Table of c-axis product of resistivity and mean free path and Drude plasma energy for crystals of space group P3m1

Here are the c-axis product of resistivity and mean free path and Drude plasma energy of 9 crystals of space group P3m1, as obtained from PBE calculations with Quantum ESPRESSO. Unlike the other columns, the mean atomic mass comes from the formula, not from the calculations.

```
crystal	c-axis product of resistivity and mean free path (×10⁻¹⁶ Ω m²)	mean atomic mass (u)	Drude plasma energy (eV)
AlMoN2	9.053	37.74	3.5
NbVCN	10.085	42.47	4.4
NbCrCN	19.785	42.73	3.6
NbVN2	15.841	42.97	3.2
TaVN2	18.595	64.98	2.7
WMoN2	7.302	76.95	5.0
HfWCN	116.118	97.09	3.6
NiIrRu2	6.750	113.26	6.6
NiPtRu2	7.007	113.98	6.1
```

TaVN2 sits at the low end with a Drude plasma energy of 2.7 eV, and NiIrRu2 at the high end with 6.6 eV. There is a tendency for the c-axis product of resistivity and mean free path to be smaller where the Drude plasma energy is higher.

Compare HfWCN with NbVN2: at 3.6 eV against 3.2 eV, the Drude plasma energy of HfWCN is higher, while its c-axis product of resistivity and mean free path of 116.118 ×10⁻¹⁶ Ω m² is larger than the 15.841 ×10⁻¹⁶ Ω m² of NbVN2. Of these crystals, 3 contain vanadium. Their mean Drude plasma energy is 3.4 eV, while the others have a mean of 4.7 eV.

These results do not establish that all the crystals can be made, and some of them have only been described on paper.